## Computed density of states near the Fermi level and surface energy for a set of films with (0001) faces

The table below lists the density of states near the Fermi level and surface energy of 10 films with (0001) faces, calculated with PBEsol in VASP.

```
crystal         crystal structure    film  DOS within 0.2 eV of the Fermi level (states/eV per atom)  surface energy (J/m²)
Sb(0001)                     R-3m  11.1 Å                                                       0.09                   0.29
Ga2InAu2(0001)           P6_3/mmc   6.4 Å                                                       0.33                   0.76
Au(0001)                      hcp  12.2 Å                                                       0.32                   0.95
Ti3S4(0001)                P6_3/m   6.7 Å                                                       0.80                   1.08
Ga3Pt2(0001)                P-3m1   5.2 Å                                                       0.40                   1.13
Lu(0001)                      hcp  10.7 Å                                                       2.17                   1.28
Sc(0001)                      hcp  20.3 Å                                                       2.27                   1.39
Cu(0001)                      hcp  10.3 Å                                                       0.35                   1.63
Ni(0001)                      hcp   8.0 Å                                                       2.00                   2.21
Ta2Co9W(0001)                R-3m  12.3 Å                                                       1.36                   3.14
```

In terms of density of states near the Fermi level, the extremes are Sc(0001) (2.27 states/eV per atom) and Sb(0001) (0.09 states/eV per atom). Crystals with a higher density of states near the Fermi level generally have a higher surface energy as well, although the trend is not without exceptions. The tendency does not hold for Sc(0001) and Ta2Co9W(0001). The density of states near the Fermi level is 2.27 states/eV per atom for Sc(0001) and 1.36 states/eV per atom for Ta2Co9W(0001), while the surface energy is 1.39 J/m² and 3.14 J/m² respectively, so the surface energy of Sc(0001) is lower.